The density and mean nearest-neighbour distance of 13 crystals that contain silicon were computed in GPAW at the MS2 level and are listed here. Unlike the other columns, the mean atomic mass follows directly from the formula.

```
crystal      structure  density (g/cm³)  mean atomic mass (u)  mean nearest-neighbour distance (Å)
SiO2            P3_221              2.6                 20.03                                 1.63
Si7C             P-43m              2.5                 26.08                                 2.13
TiVSi2            Cmmm              4.7                 38.74                                 2.52
HfSiO4           F-43m              3.2                 45.10                                 1.68
Si7Ge8C             Cm              4.1                 49.35                                 2.28
SiGe              Pmma              3.9                 50.36                                 2.38
TiNb2PdSi4          Pm              6.3                 56.55                                 2.53
Zr2HfCo6Si6       C2/m              7.4                 58.87                                 2.35
RuSi         CsCl type              8.6                 64.58                                 2.53
SiGe7            P-43m              5.0                 67.06                                 2.43
CdSiAs2          I-42d              5.1                 72.58                                 2.43
SiGe2Sn          P-4m2              4.9                 73.01                                 2.48
Hf2CoPt2Si4       Imm2             10.1                102.05                                 2.43
```

With almost equal mean nearest-neighbour distances of 2.38 Å and 2.35 Å, the crystals SiGe and Zr2HfCo6Si6 still differ in density, at 3.9 g/cm³ and 7.4 g/cm³. Where the mean nearest-neighbour distance is larger, the density is usually higher too. TiVSi2 and Zr2HfCo6Si6 run against this tendency: TiVSi2 has the larger mean nearest-neighbour distance (2.52 Å against 2.35 Å), yet its density is lower, 4.7 g/cm³ against 7.4 g/cm³.